This table gives calculated values of the band gap and formation energy for 11 crystals that contain indium. All values come from PBEsol+D3 calculations run in SIESTA.

```
crystal              band gap (eV)  formation energy (eV/atom)
AlGa2In3N6 (Cm)               0.51                     -0.5540
InSe (P6_3/mmc)               0.30                     -0.5208
InSe (R3m)                    0.20                     -0.5175
AlIn4AsP4 (Cm)                0.87                     -0.2625
AlIn4SbP4 (Cm)                0.31                     -0.2057
AlIn4BiP4 (Cm)                0.00                     -0.1598
In6SbAs2P3 (Cm)               0.00                     -0.1540
GaIn3Sb2As2 (P-4m2)           0.00                     -0.1439
In2SbAs (P3m1)                0.00                     -0.1151
GaInSb2 (Ima2)                0.00                     -0.0813
GaIn2Sb3 (I-4m2)              0.00                     -0.0795
```

As a tendency, a crystal with a higher formation energy has a smaller band gap. Not every pair fits. Take AlIn4AsP4 (formation energy -0.2625 eV/atom, band gap 0.87 eV) and InSe (P6_3/mmc) (formation energy -0.5208 eV/atom, band gap 0.30 eV): AlIn4AsP4 has the higher formation energy, yet its band gap is larger.